Crystals that contain magnesium: longitudinal speed of sound, Young's modulus and density

Below are 11 crystals that contain magnesium with their longitudinal speed of sound, Young's modulus and density, all calculated with PET-OMat-S using UPET 0.3.1.

```
crystal                longitudinal speed of sound (km/s)  Young's modulus (GPa)  density (g/cm³)
Mg2SnO4 (spinel)                                      7.3                  203.4            4.713
MgMn6AlGa2As3 (P-6m2)                                 5.6                  175.2            6.636
Mg3Cu3As4 (P-43m)                                     4.3                   46.6            4.614
Mg3Zn3In4N8 (C2)                                      4.3                   72.4            5.450
Mg2TeSe (R3m)                                         4.0                   35.5            3.462
MgHfSe3 (R-3)                                         3.9                   66.3            6.006
MgZnCd2Se4 (Cm)                                       3.8                   47.6            4.753
MgZn3Cd4Te5Se3 (Pm)                                   3.5                   44.5            5.187
MgZnCd2Te3Se (Pmm2)                                   3.4                   40.9            4.985
MgHgSe2 (P3m1)                                        3.4                   40.3            5.512
MgCdHg2Te3S (Aem2)                                    3.0                   35.5            5.942
```

As a tendency, the Young's modulus is higher where the longitudinal speed of sound is higher. Compare Mg2TeSe and MgZn3Cd4Te5Se3: Mg2TeSe has the higher longitudinal speed of sound (4.0 km/s, 3.5 km/s), but the lower Young's modulus (35.5 GPa, 44.5 GPa). Those that contain selenium, 6 in all, average 45.9 GPa in Young's modulus. The remaining crystals average 106.6 GPa.